### Results for point defects in crystals that contain zirconium: change in volume per atom, distance to the site's neighbours and density of states near the Fermi level

Below are 10 point defects in crystals that contain zirconium. Their change in volume per atom, distance to the site's neighbours and density of states near the Fermi level come from calculations with HSE06, run in the unnamed plane-wave code.

```json
[
  {"crystal": "Zr5Ge3", "crystal structure": "P6_3/mcm", "defect": "Ta-doped, cell of 32 atoms", "change in volume (%)": -0.9, "mean distance to neighbours (Å)": 3.2163, "DOS within 0.4 eV of the Fermi level (states/eV per atom)": 0.42},
  {"crystal": "Zr6In2Co", "crystal structure": "P-62m", "defect": "16.7% Mg", "change in volume (%)": 0.2, "mean distance to neighbours (Å)": 3.1605, "DOS within 0.4 eV of the Fermi level (states/eV per atom)": 0.80},
  {"crystal": "Zr5Te4", "crystal structure": "I4/m", "defect": "6.67% Ta", "change in volume (%)": -1.1, "mean distance to neighbours (Å)": 3.0909, "DOS within 0.4 eV of the Fermi level (states/eV per atom)": 0.47},
  {"crystal": "Zr5Si3", "crystal structure": "P6_3/mcm", "defect": "Sn-doped, cell of 32 atoms", "change in volume (%)": 1.5, "mean distance to neighbours (Å)": 2.9937, "DOS within 0.4 eV of the Fermi level (states/eV per atom)": 0.38},
  {"crystal": "ZrPdAs", "crystal structure": "P-62m", "defect": "Nb-doped, cell of 27 atoms", "change in volume (%)": -0.8, "mean distance to neighbours (Å)": 2.9441, "DOS within 0.4 eV of the Fermi level (states/eV per atom)": 0.45},
  {"crystal": "ZrTe", "crystal structure": "WC type", "defect": "Cl-doped, cell of 36 atoms", "change in volume (%)": -0.9, "mean distance to neighbours (Å)": 2.8590, "DOS within 0.4 eV of the Fermi level (states/eV per atom)": 0.27},
  {"crystal": "Zr2S", "crystal structure": "CdI2 type", "defect": "Cl-doped, cell of 27 atoms", "change in volume (%)": 0.1, "mean distance to neighbours (Å)": 2.6328, "DOS within 0.4 eV of the Fermi level (states/eV per atom)": 0.35},
  {"crystal": "Zr2InN", "crystal structure": "P6_3/mmc", "defect": "25% P", "change in volume (%)": 5.3, "mean distance to neighbours (Å)": 2.4884, "DOS within 0.4 eV of the Fermi level (states/eV per atom)": 0.35},
  {"crystal": "ZrNi2Si2", "crystal structure": "I4/mmm", "defect": "10% Ga", "change in volume (%)": 1.0, "mean distance to neighbours (Å)": 2.3367, "DOS within 0.4 eV of the Fermi level (states/eV per atom)": 0.41},
  {"crystal": "ZrB2", "crystal structure": "P6/mmm", "defect": "Ga-doped, cell of 24 atoms", "change in volume (%)": 4.5, "mean distance to neighbours (Å)": 2.0075, "DOS within 0.4 eV of the Fermi level (states/eV per atom)": 0.09}
]
```

On the whole, a higher density of states near the Fermi level goes with a larger distance to the site's neighbours in this table. A few crystals may not follow this. Not every pair fits. Compare ZrNi2Si2 with 10% Ga (density of states near the Fermi level 0.41 states/eV per atom, distance to the site's neighbours 2.3367 Å) with Cl-doped ZrTe (density of states near the Fermi level 0.27 states/eV per atom, distance to the site's neighbours 2.8590 Å). The density of states near the Fermi level is higher for ZrNi2Si2 with 10% Ga, and yet the distance to the site's neighbours is smaller. For the density of states near the Fermi level, the two ends of the range are Zr6In2Co with 16.7% Mg and Ga-doped ZrB2. Zr6In2Co with 16.7% Mg sits at the top with 0.80 states/eV per atom, and Ga-doped ZrB2 sits at the bottom with 0.09 states/eV per atom.